## Density of states near the Fermi level and formation energy for a set of crystals that contain nitrogen

Calculations with PBE+D3(BJ) in GPAW 26.7.0 were carried out for 11 crystals that contain nitrogen, and the resulting density of states near the Fermi level and formation energy are tabulated below. It should be kept in mind that the mean atomic mass depends only on the formula and is not a computed result.

```
crystal    structure  DOS within 0.2 eV of the Fermi level (states/eV per atom)  mean atomic mass (u)  formation energy (eV/atom)
TiN           I4/mmm                                                       0.56                  30.9                       −1.44
TaNF            P3m1                                                       0.83                  71.3                       −1.36
CrN           I4/mmm                                                       0.62                  33.0                       −0.21
NbMoN2Cl2      P-6m2                                                       0.84                  48.0                       −0.16
Li2PbSbN      P4/mmm                                                       0.58                  71.4                       −0.04
MgSe3N           R-3                                                       0.17                  55.0                       −0.04
B3SbN4          Imm2                                                       0.22                  26.3                       −0.01
InAgNF          P3m1                                                       0.47                  63.9                        0.02
B4SbN3          Imm2                                                       0.30                  25.9                        0.15
B4SbN3          Pmm2                                                       0.29                  25.9                        0.15
GaIn2As2N       P3m1                                                       0.17                  77.2                        0.16
```

If the crystals are compared pairwise, the one with the higher formation energy mostly has the lower density of states near the Fermi level. Exceptions do occur. For B4SbN3 (Imm2), a formation energy of 0.15 eV/atom is found together with a density of states near the Fermi level of 0.30 states/eV per atom, and for MgSe3N, a formation energy of −0.04 eV/atom together with a density of states near the Fermi level of 0.17 states/eV per atom. Thus B4SbN3 (Imm2) has the higher formation energy, but its density of states near the Fermi level is higher.

A second departure from the trend is seen for NbMoN2Cl2 and TiN. Here the higher formation energy is held by NbMoN2Cl2, at −0.16 eV/atom as opposed to −1.44 eV/atom, whereas its density of states near the Fermi level of 0.84 states/eV per atom is higher than the value of 0.56 states/eV per atom calculated for TiN. The table may be divided into the 3 crystals that contain boron and the others. The mean density of states near the Fermi level is 0.27 states/eV per atom in the first group and 0.53 states/eV per atom in the second.